Calculated maximum atomic spin moments of crystals that contain oxygen

The following 13 crystals that contain oxygen were calculated with r2SCAN in VASP, and the table gives their maximum atomic spin moments. Geometry relaxation had been carried out with PBEsol and was not repeated here. The mean atomic mass requires no calculation beyond the formula of each crystal.

| crystal | max. spin moment of an atom (μB) | mean atomic mass (u) |
|---|---|---|
| InFeO3 (R-3c) | 3.92 | 43.73 |
| TiV2AgO6 (Cm) | 1.41 | 35.36 |
| TiVO4 (Pc) | 1.01 | 27.13 |
| HfNb2VO8 (Pmmm) | 1.94 | 45.27 |
| NbVO4 (I-4m2) | 1.76 | 34.64 |
| Cr2NiO4 (spinel) | 2.81 | 32.38 |
| Fe2SeO (R-3m) | 3.41 | 51.66 |
| MnRuO4 (Pmmm) | 2.85 | 36.67 |
| Al2FeRuO6 (R3) | 3.97 | 30.69 |
| BaSrRu2O6 (Fm-3m) | 1.43 | 52.31 |
| Li2TiCoO4 (P2/m) | 2.61 | 23.08 |
| MnFeC2O6 (R-3) | 4.57 | 23.08 |
| La3AlFe2O9 (Cmmm) | 3.50 | 46.63 |

Sorting the crystals by maximum atomic spin moment gives no systematic ordering of the mean atomic mass. With almost equal maximum atomic spin moments, 1.41 μB for TiV2AgO6 and 1.43 μB for BaSrRu2O6, the two crystals differ clearly in mean atomic mass, at 35.36 u and 52.31 u. Splitting the table by whether the crystals contain iron gives mean maximum atomic spin moments of 3.87 μB for those 5 crystals and 1.98 μB for the others.